The table lists 8 point defects in crystals that contain titanium with their maximum atomic spin moment and gap between filled and empty levels, all calculated with HSE06 in Quantum ESPRESSO. All structures used here come from an earlier relaxation with r2SCAN.

| crystal | crystal structure | defect | max. spin moment of an atom (μB) | gap between filled and empty levels (eV) |
|---|---|---|---|---|
| TiSi3O8 | P2/m | 12.5% N | 0.622 | 2.691 |
| Li2Ti6O13 | C2/m | 3.85% N | 0.579 | 2.118 |
| TiSiO4 | F-43m | V-doped, cell of 24 atoms | 0.690 | 1.964 |
| TiO2 | P2_1/c | Ti vacancy, cell of 23 atoms | 0.780 | 1.615 |
| TiZn2O4 | P4_322 | H interstitial, cell of 29 atoms | 0.371 | 1.355 |
| Li2TiO3 | C2/c | Li-on-Ti antisite, cell of 36 atoms | 0.613 | 1.186 |
| BaSrTi2O6 | P4mm | 16.7% N | 0.663 | 0.000 |
| KLaTi2O6 | P4/mmm | 16.7% N | 0.685 | 0.000 |

The maximum atomic spin moments do not follow the gaps between filled and empty levels in any clear way in these data.